### Computed values of mean nearest-neighbour distance, density, maximum zone-centre phonon frequency without LO shift and formation energy for crystals of space group P3m1

My calculations with PBEsol in the unnamed plane-wave code gave the mean nearest-neighbour distance, density, maximum zone-centre phonon frequency without LO shift and formation energy of the 8 crystals of space group P3m1 shown in the table.

```
crystal      mean nearest-neighbour distance (Å)  density (g/cm³)  max. phonon at Γ, no LO shift (cm⁻¹)  formation energy (eV/atom)
PbSbCl                                    3.0218             6.47                                 143.5                      -0.079
Cd5HgTe4Se2                               2.7307             6.16                                 184.2                      -0.386
LaZnAuAs2                                 2.6504             8.34                                 192.9                      -0.687
HfMoPC                                    2.3026             9.82                                 598.6                      -0.542
RbGaSbH                                   2.1597             4.50                                1560.7                      -0.324
AlB2SbP2                                  2.1185             3.88                                 705.8                       0.007
AlGaIn4N6                                 2.0309             6.36                                 744.7                      -0.259
Al3InN4                                   1.9140             4.49                                 806.1                      -1.018
```

Of all the crystals in the table, RbGaSbH has the highest maximum zone-centre phonon frequency without LO shift (1560.7 cm⁻¹) and PbSbCl the lowest (143.5 cm⁻¹). When I compared the mean nearest-neighbour distance with the maximum zone-centre phonon frequency without LO shift, a larger mean nearest-neighbour distance was most of the time linked to a lower maximum zone-centre phonon frequency without LO shift. For RbGaSbH and AlGaIn4N6, the relation is reversed. The mean nearest-neighbour distance of RbGaSbH is larger (2.1597 Å against 2.0309 Å), but its maximum zone-centre phonon frequency without LO shift is higher (1560.7 cm⁻¹ against 744.7 cm⁻¹). RbGaSbH and AlB2SbP2 have nearly the same mean nearest-neighbour distance (2.1597 Å and 2.1185 Å), but their maximum zone-centre phonon frequencies without LO shift are clearly different, at 1560.7 cm⁻¹ and 705.8 cm⁻¹.